# Computed density and longitudinal speed of sound of crystals that contain potassium

Here we have 14 crystals that contain potassium, and the table gives their density and longitudinal speed of sound as we calculate them with PBEsol in the unnamed plane-wave code.

| crystal | density (g/cm³) | longitudinal speed of sound (km/s) |
|---|---|---|
| K2Na3Br5 (I4/mmm) | 3.027 | 3.2 |
| Rb2KTaNb2O9 (P3m1) | 6.085 | 5.3 |
| KLiO (I4/mmm) | 1.769 | 4.9 |
| KAgO (I4/mmm) | 4.182 | 3.5 |
| K2Na3I5 (I4/mmm) | 3.493 | 2.6 |
| KV2O5 (Pmmn) | 3.210 | 5.1 |
| KTiS2 (P-3m1) | 3.151 | 6.0 |
| K2Na3Cl5 (I4/mmm) | 2.094 | 4.2 |
| KBeN (Cmce) | 2.558 | 6.7 |
| RbKW2O6 (Fm-3m) | 8.010 | 7.1 |
| K4I2BrCl (I4/mmm) | 3.257 | 2.9 |
| KLaZrO4 (P4/nmm) | 5.051 | 5.4 |
| CsK3I2Cl2 (I4/mmm) | 2.944 | 2.7 |
| K2Na3F5 (I4/mmm) | 2.632 | 5.1 |

Of all these crystals, K2Na3I5 shows the lowest longitudinal speed of sound at 2.6 km/s, while RbKW2O6 reaches 7.1 km/s, the highest longitudinal speed of sound here. Sorting by longitudinal speed of sound doesn't sort the crystals by density in any clear way.